### Defect formation energy and density of states near the Fermi level for a set of point defects in crystals that contain tungsten

Calculations with PBEsol, carried out in Quantum ESPRESSO, yielded the defect formation energy and density of states near the Fermi level of the 9 point defects in crystals that contain tungsten shown in the table.

| crystal | crystal structure | defect | defect formation energy (eV) | DOS within 0.4 eV of the Fermi level (states/eV per atom) |
|---|---|---|---|---|
| W | bcc | W interstitial, cell of 33 atoms | 12.9 | 0.6 |
| WB | Cmcm | C interstitial, cell of 29 atoms | 4.2 | 0.4 |
| WMo2C3 | P-6m2 | N interstitial, cell of 25 atoms | 3.8 | 0.2 |
| WMo5 | P4/mmm | Mo vacancy (site 2 of 3), cell of 23 atoms | 3.3 | 0.7 |
| WMoC | P3m1 | W vacancy, cell of 26 atoms | 2.4 | 0.4 |
| W2C | Pbcn | W vacancy, cell of 23 atoms | 2.1 | 0.4 |
| TaWMo2N4 | P3m1 | N vacancy (next to 1 Mo and 3 Ta), cell of 31 atoms | 1.9 | 0.6 |
| Ti2W3CN4 | P3m1 | W-on-Ti antisite (site 1 of 2), cell of 40 atoms | 1.7 | 0.3 |
| TaWMoN3 | P3m1 | Mo-on-W antisite, cell of 24 atoms | -0.5 | 0.5 |

The density of states near the Fermi level and the defect formation energy vary largely independently of each other in the table.

All defects are taken as neutral. Their energies are given for atoms exchanged with the pure elements.